**Table: mean nearest-neighbour distance and ionisation energy, films that contain cadmium**

Calculated mean nearest-neighbour distance and ionisation energy for 10 films that contain cadmium (r2SCAN, VASP).

```
crystal	crystal structure	film	mean nearest-neighbour distance (Å)	ionisation energy (eV)
ZnCd2Te2Se(010)	Imm2	4.4 Å	2.61	5.459
MgCd2Te2Se(11-20)	P3m1	6.7 Å	2.67	5.718
Tl2CdGeTe4(100)	I-42m	12.5 Å	2.86	5.536
Mg3Zn2CdTe6(10-10)	P31m	13.4 Å	2.68	5.840
Cd2TeSe(100)	Pmn2_1	8.9 Å	2.66	5.861
V2CdO6(010)	C2/m	7.2 Å	1.74	7.768
Cd2HgS3(11-20)	P3m1	8.3 Å	2.49	6.081
Cd2HgTeS2(11-20)	P3m1	6.4 Å	2.56	5.662
CdHgSeS(11-20)	R3m	4.3 Å	2.51	5.863
ZnCdHgTe3(100)	Imm2	9.0 Å	2.71	5.306
```

In crystals whose ionisation energy is higher, the mean nearest-neighbour distance is mostly smaller. Compare Mg3Zn2CdTe6(10-10) with ZnCd2Te2Se(010): Mg3Zn2CdTe6(10-10) has the higher ionisation energy (5.840 eV against 5.459 eV) but the larger mean nearest-neighbour distance (2.68 Å against 2.61 Å). The same happens with Cd2TeSe(100) against Cd2HgTeS2(11-20). Cd2TeSe(100) shows the higher ionisation energy, 5.861 eV to 5.662 eV, while its mean nearest-neighbour distance of 2.66 Å is larger than the 2.56 Å of Cd2HgTeS2(11-20). Mean ionisation energy: 5.626 eV for the 7 crystals that contain tellurium, 6.571 eV for the rest.